## Crystals of space group Pmn2_1: calculated degree of spin polarisation near the Fermi level and lattice parameter c

For 11 crystals of space group Pmn2_1 we calculated the degree of spin polarisation near the Fermi level and lattice parameter c with PBEsol, using GPAW. The results are collected in the table below.

| crystal | degree of spin polarisation (%) | c (Å) |
|---|---|---|
| Fe2SiGe | 52.13 | 5.9962 |
| FeCuSi2 | 24.67 | 5.9010 |
| VSeO | 65.62 | 5.1628 |
| ZrMnSi2 | 48.16 | 4.9806 |
| VSO | 25.41 | 4.9705 |
| HfMnSi2 | 51.44 | 4.9435 |
| NbMnSi2 | 0.86 | 4.8209 |
| TiMnSi2 | 45.53 | 4.7434 |
| MnCrSi2 | 67.04 | 4.5060 |
| MnCoB2 | 45.73 | 3.9815 |
| FeCoB2 | 67.79 | 3.9318 |

The highest degree of spin polarisation near the Fermi level in the table belongs to FeCoB2, and the lowest degree of spin polarisation near the Fermi level belongs to NbMnSi2. There is no clear connection here between lattice parameter c and degree of spin polarisation near the Fermi level. Although the lattice parameter c of NbMnSi2 (4.8209 Å) almost matches that of TiMnSi2 (4.7434 Å), the degree of spin polarisation near the Fermi level does not: 0.86 % against 45.53 %. The series TiMnSi2 45.53 %, ZrMnSi2 48.16 %, HfMnSi2 51.44 % replaces a single element by the next one down its group, and each replacement raises the degree of spin polarisation near the Fermi level.